### Films that contain oxygen: minimum direct gap, electron affinity and mean nearest-neighbour distance

The table lists the minimum direct gap, electron affinity and mean nearest-neighbour distance of 10 films that contain oxygen. All values were calculated with PBEsol in CP2K 2026.2.

```
crystal      crystal structure    film  minimum direct gap (eV)  electron affinity (eV)  mean nearest-neighbour distance (Å)
HfGeO4(100)               Cmmm  12.9 Å                     1.00                    6.87                               1.9179
SnO2(001)                 Pa-3   7.8 Å                     0.54                    6.79                               2.0537
ZnO(110)              P4_2/mnm   5.9 Å                     1.55                    5.03                               1.8841
TiO2(001)             I4_1/amd  19.1 Å                     1.72                    4.93                               1.9328
Ta2O5(010)                Cmmm  19.5 Å                     2.06                    4.62                               1.9173
LaVO4(110)            I4_1/amd   5.3 Å                     3.31                    3.81                               1.8242
AlPO4(110)              C222_1  10.2 Å                     5.12                    3.32                               1.5859
LaNbO4(001)             I4_1/a   5.9 Å                     4.12                    2.68                               1.9467
LaTaO4(010)               P2/c   5.7 Å                     4.35                    2.48                               1.9574
HfO2(001)               rutile   4.8 Å                     2.64                    2.07                               1.9735
```

There is an inverse tendency between electron affinity and minimum direct gap. Crystals with a larger electron affinity mostly show a smaller minimum direct gap. An example against the trend is AlPO4(110). Its electron affinity of 3.32 eV exceeds the 2.07 eV of HfO2(001). Its minimum direct gap of 5.12 eV is nonetheless larger than that of HfO2(001), which is 2.64 eV. Splitting the table helps here. The 3 crystals that contain lanthanum average 3.93 eV in minimum direct gap, and the rest average 2.09 eV.